Calculated mean nearest-neighbour distance and density of crystals that contain germanium

Calculations with PET-OMat-S in UPET gave the mean nearest-neighbour distance and density shown here for 11 crystals that contain germanium. Mean atomic mass: obtained from the formula, not computed.

| crystal | structure | mean nearest-neighbour distance (Å) | mean atomic mass (u) | density (g/cm³) |
|---|---|---|---|---|
| CaGe | Cmcm | 2.861 | 56 | 3.722 |
| GeS | R3m | 2.548 | 52 | 4.115 |
| MgGeN2 | P3m1 | 1.893 | 31 | 4.205 |
| GeC5 | P3m1 | 1.599 | 22 | 4.752 |
| SnGeSiC | Pmn2_1 | 2.173 | 58 | 5.470 |
| Cu2HgGeTe4 | I-42m | 2.638 | 114 | 6.394 |
| Ti2VCo2Ge | P-6m2 | 2.483 | 56 | 6.842 |
| TiGeSb | P4/nmm | 2.759 | 81 | 7.014 |
| Nb2GeSn | P3m1 | 2.844 | 94 | 7.452 |
| Fe3GePb2 | P-6m2 | 2.560 | 109 | 10.006 |
| PtIrGe2 | Pmc2_1 | 2.497 | 133 | 13.509 |

A higher mean atomic mass mostly goes with a higher density in this set. The tendency does not hold in every case. Compare CaGe and GeC5: the former has the higher mean atomic mass (56 u against 22 u), but its density is lower (3.722 g/cm³ against 4.752 g/cm³). Density is mean atomic mass over volume per atom. CaGe has the heavier atoms, but they take up more room (25.141 Å³ against 7.728 Å³ for GeC5), so CaGe is less dense. A further exception is Cu2HgGeTe4: its mean atomic mass is higher than that of TiGeSb (114 u against 81 u), yet its density is lower (6.394 g/cm³ against 7.014 g/cm³). For Cu2HgGeTe4 the volume per atom is 29.564 Å³, for TiGeSb it is 19.117 Å³. This difference outweighs the higher mean atomic mass of Cu2HgGeTe4 and makes Cu2HgGeTe4 the less dense crystal.